# Table of Fermi velocity, transverse speed of sound, longitudinal speed of sound and density of states near the Fermi level for crystals that contain zirconium

Here is a table of 12 crystals that contain zirconium with their Fermi velocity, transverse speed of sound, longitudinal speed of sound and density of states near the Fermi level, all calculated with PBEsol in VASP 6.6.1.

```
crystal            mean Fermi velocity (×10⁵ m/s)  transverse speed of sound (km/s)  longitudinal speed of sound (km/s)  DOS within 0.2 eV of the Fermi level (states/eV per atom)
YZrHf2 (Pmm2)                                 2.8                              2.31                               4.021                                                       0.82
Zr3Hf (P-6m2)                                 3.1                              2.08                               4.230                                                       0.98
ScZrTaV (Pmm2)                                3.2                              2.17                               4.525                                                       1.05
ZrMoSi2 (R-3m)                                3.5                              2.70                               5.914                                                       0.63
ZrV (CsCl type)                               3.5                              2.09                               4.630                                                       1.48
ZrNbC (R3m)                                   3.8                              2.45                               5.653                                                       0.67
MgZrGaRu (F-43m)                              4.4                              2.40                               5.106                                                       0.61
ZrZnCu2 (Heusler)                             5.6                              2.38                               4.944                                                       0.34
ZrZn2Al (P4/mmm)                              6.1                              3.43                               5.766                                                       0.33
ZrMoC2 (P4/mmm)                               6.4                              4.94                               8.350                                                       0.42
Zr2CO (P4/mmm)                                7.5                              4.42                               7.689                                                       0.36
YZrN2 (R-3m)                                  8.4                              4.85                               8.001                                                       0.23
```

Of all the entries, ZrMoC2 comes out with the highest longitudinal speed of sound (8.350 km/s) and YZrHf2 with the lowest (4.021 km/s). If you compare longitudinal speeds of sound and transverse speeds of sound, the crystals with the higher longitudinal speeds of sound mostly also have the higher transverse speeds of sound. An example that does not fit is ZrV against YZrHf2: 4.630 km/s against 4.021 km/s in longitudinal speed of sound, but 2.09 km/s against 2.31 km/s in transverse speed of sound, so the transverse speed of sound of ZrV is lower.